**Calculated Fermi velocity, net spin moment per atom and mean nearest-neighbour distance of crystals of space group P4/mmm**

Below are the Fermi velocity, net spin moment per atom and mean nearest-neighbour distance of 10 crystals of space group P4/mmm. All values come from LDA calculations run in the unnamed plane-wave code.

| crystal | mean Fermi velocity (×10⁵ m/s) | net moment per atom (μB) | mean nearest-neighbour distance (Å) |
|---|---|---|---|
| FeNi | 4.0 | 1.481 | 2.426 |
| MnZnS2 | 5.5 | 0.999 | 2.445 |
| MnFe3 | 2.4 | 1.705 | 2.377 |
| Sc2AlCo | 3.5 | 0.000 | 2.706 |
| FeNiPt2 | 3.2 | 1.118 | 2.607 |
| In2CoCu | 5.0 | 0.131 | 2.666 |
| CoCuAg2 | 3.2 | 0.400 | 2.659 |
| MnNi | 3.2 | 2.097 | 2.450 |
| Al2CoCu | 4.6 | 0.000 | 2.451 |
| Sc2GaCo | 3.7 | 0.000 | 2.695 |

Although MnNi and Al2CoCu have nearly the same mean nearest-neighbour distance (2.450 Å and 2.451 Å), their net spin moments per atom differ clearly, at 2.097 μB and 0.000 μB. Crystals with a larger mean nearest-neighbour distance mostly have a smaller net spin moment per atom, though not in every case. For In2CoCu and Al2CoCu, things go the other way: In2CoCu leads in mean nearest-neighbour distance with 2.666 Å against 2.451 Å, but its net spin moment per atom is larger, at 0.131 μB compared with 0.000 μB. MnNi and FeNi also go against the tendency. Although the mean nearest-neighbour distance of MnNi is larger (2.450 Å against 2.426 Å), its net spin moment per atom of 2.097 μB is larger than the 1.481 μB found for FeNi. Taking the 5 crystals that contain cobalt separately, their mean net spin moment per atom is 0.106 μB, and that of the others 1.480 μB.